### Point defects in crystals that contain sulfur compared by density of states near the Fermi level and distance to the site's neighbours

We calculated the density of states near the Fermi level and distance to the site's neighbours of 9 point defects in crystals that contain sulfur with PBEsol, using GPAW 26.7.0, and collect the values below.

| crystal | crystal structure | defect | DOS within 0.4 eV of the Fermi level (states/eV per atom) | mean distance to neighbours (Å) |
|---|---|---|---|---|
| CuAsS | Pnma | Si-doped, cell of 24 atoms | 0.189 | 2.337 |
| PdPtTeS | Pmm2 | 12.5% Bi | 0.239 | 2.789 |
| PtTeS | P3m1 | Bi-doped, cell of 27 atoms | 0.265 | 2.733 |
| TiS2 | – | 11.1% Ta, sheet | 0.317 | 2.435 |
| TaMoS4 | – | 16.7% Sb, sheet | 0.321 | 2.585 |
| Mo4Te5S3 | – | 20% As, sheet | 0.444 | 2.548 |
| MnS2 | Fd-3m | 12.5% Cr | 0.451 | 2.332 |
| NbWS4 | – | 12.5% P, sheet | 0.543 | 2.426 |
| NbSeS | – | 8.33% Bi, sheet | 0.552 | 2.796 |

Across the table, the distance to the site's neighbours and the density of states near the Fermi level vary without a clear connection. TiS2 with 11.1% Ta and NbWS4 with 12.5% P have nearly the same distance to the site's neighbours, 2.435 Å and 2.426 Å, but clearly different densities of states near the Fermi level, 0.317 states/eV per atom and 0.543 states/eV per atom.